Using UPET with PET-OMat-S, the bulk modulus, maximum zone-centre phonon frequency without LO shift and mean nearest-neighbour distance were calculated for 7 crystals that contain calcium. The table shows the results. The mean atomic mass is not a result of the calculations. It follows directly from the formula.

| crystal | structure | mean atomic mass (u) | bulk modulus (GPa) | max. phonon at Γ, no LO shift (cm⁻¹) | mean nearest-neighbour distance (Å) |
|---|---|---|---|---|---|
| BaCaSi4 | P-3m1 | 48.29 | 52.88 | 414 | 2.67 |
| CaYbMg4 | P-6m2 | 51.72 | 34.82 | 312 | 3.18 |
| CaLiAs | P-6m2 | 40.65 | 41.69 | 438 | 2.72 |
| Ca2CoWO6 | Fm-3m | 41.89 | 148.57 | 877 | 2.11 |
| CaSi6 | Cmcm | 29.80 | 70.67 | 442 | 2.49 |
| CaY2Ge2 | P4/mbm | 72.63 | 61.68 | 218 | 2.87 |
| Ca3SeS2 | P-3m1 | 43.89 | 53.63 | 297 | 2.89 |

For the bulk modulus, the extremes are Ca2CoWO6 at 148.57 GPa and CaYbMg4 at 34.82 GPa. In most cases, a crystal with a higher bulk modulus has a smaller mean nearest-neighbour distance. The tendency does not hold for CaY2Ge2 and BaCaSi4: CaY2Ge2 has the higher bulk modulus, 61.68 GPa against 52.88 GPa, but a larger mean nearest-neighbour distance, 2.87 Å against 2.67 Å.